We start from 12 point defects in crystals that contain antimony. For each of them the table gives the outward shift of the neighbours and maximum shift of a host atom, calculated at the PBEsol level with VASP 6.6.1.

| crystal | crystal structure | defect | mean outward shift of neighbours (Å) | max. shift of a host atom (Å) |
|---|---|---|---|---|
| Mn2BiSbO6 | R3 | Mn vacancy (site 1 of 2), cell of 29 atoms | 0.226 | 0.674 |
| Sb2Se3 | – | Sb-on-Se antisite (3-fold site), sheet, cell of 35 atoms | −0.080 | 0.097 |
| Ga2InSb2As | P3m1 | Sb-on-As antisite, cell of 24 atoms | 0.119 | 0.173 |
| GaInSbP | R3m | Ga vacancy, −0.75% biaxial strain in the (0001) plane, cell of 27 atoms | −0.411 | 0.452 |
| GaIn4SbAs4 | R3m | As-on-In antisite (site 2 of 4), cell of 30 atoms | −0.027 | 0.048 |
| Cs2SbCl6 | I4_1/amd | Cl vacancy (site 3 of 4), cell of 35 atoms | −0.191 | 0.315 |
| Al2InSb3 | P3m1 | In-on-Sb antisite (next to 3 Al and 1 In), cell of 24 atoms | 0.000 | 0.114 |
| CdSbS2Br | C2/m | Sb vacancy, cell of 29 atoms | 0.064 | 0.761 |
| In4SbAs2P | R3m | P-on-Sb antisite, cell of 32 atoms | −0.179 | 0.219 |
| Al4SbAs3 | P3m1 | Al vacancy (site 1 of 4), cell of 31 atoms | −0.163 | 0.178 |
| Pt7Sb | Fm-3m | Pt vacancy (next to 12 Pt), cell of 31 atoms | −0.048 | 0.048 |
| Ga5SbAs2P2 | R3m | Sb-on-As antisite (site 1 of 2), cell of 30 atoms | 0.132 | 0.184 |

No crystal in the table exceeds the Mn vacancy in Mn2BiSbO6 in outward shift of the neighbours (0.226 Å), and none falls below the Ga vacancy in GaInSbP (−0.411 Å). In this table the maximum shift of a host atom and the outward shift of the neighbours show no clear relation to each other.